For 12 crystals of space group Cm that contain phosphorus, the band gaps were calculated with PBE using GPAW 26.7.0, and the results are collected in the following table. Relaxed structures were taken from a prior step with r2SCAN. Derived from the formula alone, the mean atomic mass is not a calculated result.

```
crystal        band gap (eV)  mean atomic mass (u)
Ga6Sb5P                0.000                  88.2
MoAsP                  0.000                  67.3
TaNb5P6                0.000                  69.3
GaIn2AsP2              0.427                  72.7
AlGa2In3As2P4          0.718                  65.4
AlGaInAsP2             1.012                  58.1
Ga2AsP                 1.121                  61.3
Li2AsPS6               1.442                  31.2
Al2AsP                 1.463                  40.0
Al3Ga2InAs2P4          1.500                  50.7
AlGaAsP                1.528                  50.7
GaAlP2                 1.661                  39.7
```

A mean band gap of 1.314 eV is found for the 6 crystals that contain aluminium, compared with 0.498 eV for the others. On the whole, a larger band gap goes with a lower mean atomic mass in this table. Compared with Li2AsPS6, AlGaAsP has the larger band gap (1.528 eV against 1.442 eV). Even so, its mean atomic mass is higher: 50.7 u against 31.2 u.

It should be kept in mind that such calculations say nothing about whether every one of these crystals can be made. Some exist only on paper.